The table below lists the elastic constant C12, elastic constant C11 and lattice parameter a of 10 crystals with the bcc structure, all calculated with r2SCAN in GPAW 26.7.0.

| crystal | C12 (GPa) | C11 (GPa) | a (Å) |
|---|---|---|---|
| K | 3.4 | 4.3 | 5.298 |
| Ba | 6.4 | 12.9 | 5.077 |
| Sr | 10.3 | 10.4 | 4.815 |
| Ca | 18.2 | 17.7 | 4.426 |
| Tl | 31.0 | 36.8 | 3.903 |
| Li | 12.6 | 14.2 | 3.484 |
| Ti | 83.6 | 139.7 | 3.255 |
| W | 196.8 | 543.1 | 3.173 |
| Mo | 162.7 | 483.4 | 3.154 |
| Fe | 152.2 | 221.3 | 2.875 |

Crystals with a larger lattice parameter a tend to have a lower elastic constant C12, though there are exceptions. Counterexample: W, lattice parameter a 3.173 Å, elastic constant C12 196.8 GPa, against Fe, lattice parameter a 2.875 Å, elastic constant C12 152.2 GPa. The lattice parameter a is larger for W, the elastic constant C12 higher. The table spans lattice parameter a values from 2.875 Å for Fe up to 5.298 Å for K.